For this numerical experiment the maximum atomic spin moment and density of states near the Fermi level of 14 point defects in crystals that contain cobalt were calculated with LDA, using VASP, and the results are collected in the following table. As a preliminary step, the crystal structures had been relaxed with PBEsol, and these structures were then used unchanged.

```
crystal     crystal structure                      defect  max. spin moment of an atom (μB)  DOS within 0.4 eV of the Fermi level (states/eV per atom)
Co6Ru                    C2/m                    16.7% Al                             1.217                                                       1.45
TaCo2             cubic Laves  Hf-doped, cell of 24 atoms                             0.270                                                       1.39
Co                        fcc  Sc-doped, cell of 27 atoms                             1.564                                                       1.27
FeCo2Si               Heusler  Rh-doped, cell of 32 atoms                             2.521                                                       1.22
FeCo                CsCl type   W-doped, cell of 32 atoms                             2.518                                                       1.20
Co9Pd5                   P3m1                    11.1% Fe                             2.506                                                       1.17
NbCoCu                   Imma                      25% Mn                             2.833                                                       1.16
Co7Cu3                   Amm2                    7.14% Ni                             1.527                                                       1.02
Ti5In2CoN2             I4/mmm                      20% Zr                             0.000                                                       0.97
Co2Cu                   P-3m1  Ni-doped, cell of 27 atoms                             1.513                                                       0.97
Mn2CoNiP2              P2_1/m                      25% Fe                             2.181                                                       0.76
MnAlCo2               Heusler                    6.25% Ni                             2.599                                                       0.67
GaCo                CsCl type  Sn-doped, cell of 32 atoms                             0.052                                                       0.66
CoSi2                fluorite  Mn-doped, cell of 24 atoms                             0.549                                                       0.44
```

Across this table, the maximum atomic spin moment and the density of states near the Fermi level show no clear relation to each other. The density of states near the Fermi level of Co6Ru with 16.7% Al, 1.45 states/eV per atom, is the highest in the set, whereas that of Mn-doped CoSi2, 0.44 states/eV per atom, is the lowest.